Crystals that contain molybdenum: net spin moments per atom

The workflow computed net spin moments per atom for 8 crystals that contain molybdenum. It used SCAN as the method and VASP as the program. The results are collected in the following table. The crystal structures were relaxed beforehand with r2SCAN. The column for mean atomic mass does not come from the calculations. It is derived from the formula of each crystal.

```
crystal              net moment per atom (μB)  mean atomic mass (u)
NbIr2MoSi2 (Pmn2_1)                      0.15                   105
BaWMoO6 (P312)                           0.22                    57
Cs2MoBr6 (Fm-3m)                         0.22                    93
Ba2CoMoO6 (Fm-3m)                        0.30                    53
HfVMo2O8 (C222)                          0.42                    46
Co5IrWMo (Amm2)                          0.48                    96
TiAl3Co3Mo (R-3m)                        0.60                    50
V3MoO6 (R3)                              0.61                    34
```

The net spin moment per atom is largest for V3MoO6 (0.61 μB) and smallest for NbIr2MoSi2 (0.15 μB). Crystals with a higher mean atomic mass mostly have a smaller net spin moment per atom. Co5IrWMo and BaWMoO6 are an example of an exception. Although the mean atomic mass of Co5IrWMo is higher, at 96 u against 57 u, its net spin moment per atom is larger, at 0.48 μB against 0.22 μB.